# Net spin moments per atom for a set of crystals of three elements

We calculate the net spin moments per atom of 14 crystals of three elements. We use HSEsol and run the calculations in the unnamed plane-wave code. The table below shows the results. All structures are first relaxed with PBEsol. Only then do we compute the values. The formula fixes the mean atomic mass. The calculations do not produce it.

```
crystal,net moment per atom (μB),mean atomic mass (u)
Rb3CeF6 (Fm-3m),0.100,51.05
MnCr2O4 (spinel),0.143,31.85
TiCr3O6 (R3),0.200,29.98
In2NiS4 (spinel),0.286,59.51
Ti2CrN3 (Immm),0.321,31.63
CrWN2 (P3m1),0.531,65.96
Ga2FeTe4 (P-42m),0.571,100.81
ZrCrN2 (P-3m1),0.647,42.81
VMnO4 (Cmmm),0.667,28.31
Cr2CdO4 (spinel),0.857,40.06
HoYN2 (P4/mmm),1.000,70.46
GdNbO4 (I4_1/a),1.167,52.36
Mn2SiGe (P2_1),1.186,52.65
Fe3PO7 (R3m),1.364,28.23
```

The net spin moment per atom of Fe3PO7 is 1.364 μB. This is the largest value here. The smallest value belongs to Rb3CeF6, at 0.100 μB. The net spin moment per atom neither rises nor falls in any clear way with the mean atomic mass here. VMnO4 and Fe3PO7 have nearly the same mean atomic mass, 28.31 u and 28.23 u. Their net spin moment per atom differs clearly: 0.667 μB against 1.364 μB.